For 10 point defects in crystals that contain indium, we calculated the distance to the site's neighbours and change in volume per atom with PET-OMat-S+D3(BJ), using UPET 0.3.1. The results are collected in the table below.

| crystal | crystal structure | defect | mean distance to neighbours (Å) | change in volume (%) |
|---|---|---|---|---|
| In2Si2O7 | C2/m | 14.3% N | 1.677 | 1.3 |
| GaInSe2 | R3m | 14.3% Pb, +2% biaxial strain in the (0001) plane | 2.855 | 1.3 |
| GaInSeS | R3m | Pb-doped, cell of 28 atoms | 2.718 | 1.1 |
| InAgO2 | R-3m | Cd-doped, cell of 28 atoms | 2.299 | 0.4 |
| AlGaInN3 | Imm2 | Cd-doped, cell of 30 atoms | 2.216 | 0.4 |
| GaInP2 | Cm | 16.7% Hf | 2.500 | 0.1 |
| InAs | I-4m2 | 25% Cd, −1.5% biaxial strain in the (001) plane | 2.627 | −0.2 |
| InSe | R3m | Na-doped, cell of 28 atoms | 2.898 | −0.4 |
| GaIn3Se3S | P3m1 | P-doped, cell of 32 atoms | 2.504 | −0.6 |
| GaInS2 | P6_3mc | Co-doped, cell of 32 atoms | 2.299 | −1.8 |

At the top of the range in distance to the site's neighbours sits Na-doped InSe with 2.898 Å, and at the bottom In2Si2O7 with 14.3% N with 1.677 Å. In this table, the change in volume per atom and the distance to the site's neighbours show no clear relation. The 4 crystals that contain selenium have a mean distance to the site's neighbours of 2.744 Å, the others one of 2.270 Å.